Below are 16 crystals that contain aluminium. Their band gap, volume per atom, formation energy and effective electron mass were calculated using PBEsol as implemented in VASP 6.6.1.

| crystal | structure | band gap (eV) | volume per atom (Å³) | formation energy (eV/atom) | electron mass (mₑ) |
|---|---|---|---|---|---|
| AlGa7In4As6P6 | P1 | 0.308 | 23.07 | -0.2665 | 0.065 |
| Al3GaBiSb3 | Pmm2 | 0.394 | 29.76 | -0.0515 | 0.113 |
| La2ScAlS6 | P4/mmm | 0.921 | 21.05 | -1.6317 | 0.332 |
| Al2Hg3S6 | R3 | 1.090 | 23.97 | -0.5556 | 0.184 |
| AlGa4InP6 | Cm | 1.238 | 20.98 | -0.3778 | 0.224 |
| Al3GaIn4P8 | P3m1 | 1.265 | 22.72 | -0.3447 | 0.182 |
| Cs2Al2Br3Cl3 | Fmm2 | 1.270 | 30.23 | -1.4715 | 0.341 |
| Al5InAg6O12 | P-31m | 1.346 | 11.50 | -1.8765 | 0.459 |
| Zr2AlAuO6 | Pmm2 | 1.421 | 13.91 | -2.4721 | 0.650 |
| AlGa3Cd2Se8 | C2 | 1.462 | 25.27 | -0.6323 | 0.141 |
| YAl2N3 | Cmc2_1 | 2.185 | 12.36 | -1.5377 | 0.590 |
| ZnAl2Se4 | I-4 | 2.201 | 23.57 | -0.7952 | 0.185 |
| Al3PN2 | Cmc2_1 | 2.412 | 13.00 | -1.0838 | 0.377 |
| LaY2AlO6 | P3m1 | 3.185 | 12.84 | -3.2112 | 0.578 |
| NaLi3Al4O8 | C2 | 4.280 | 11.07 | -2.7321 | 0.460 |
| Al3GaB2N6 | P1 | 4.415 | 8.86 | -1.1761 | 0.422 |

The formation energy generally runs against the effective electron mass: where one is larger, the other is usually lower. The tendency does not hold for Al3GaB2N6 against La2ScAlS6: the effective electron mass is larger for Al3GaB2N6 (0.422 mₑ against 0.332 mₑ), whereas its formation energy is higher (-1.1761 eV/atom against -1.6317 eV/atom). AlGa4InP6 and AlGa3Cd2Se8 go against the tendency too. Although the effective electron mass of AlGa4InP6 (0.224 mₑ) is larger than that of AlGa3Cd2Se8 (0.141 mₑ), the formation energy of AlGa4InP6 (-0.3778 eV/atom) is higher than that of AlGa3Cd2Se8 (-0.6323 eV/atom). At the top end, Zr2AlAuO6 reaches an effective electron mass of 0.650 mₑ, and at the bottom end AlGa7In4As6P6 has 0.065 mₑ. Averaged over the 4 crystals that contain oxygen, the effective electron mass is 0.537 mₑ. For the others it is 0.263 mₑ.

These calculations say nothing about whether every crystal here can be made, and some are known only on paper.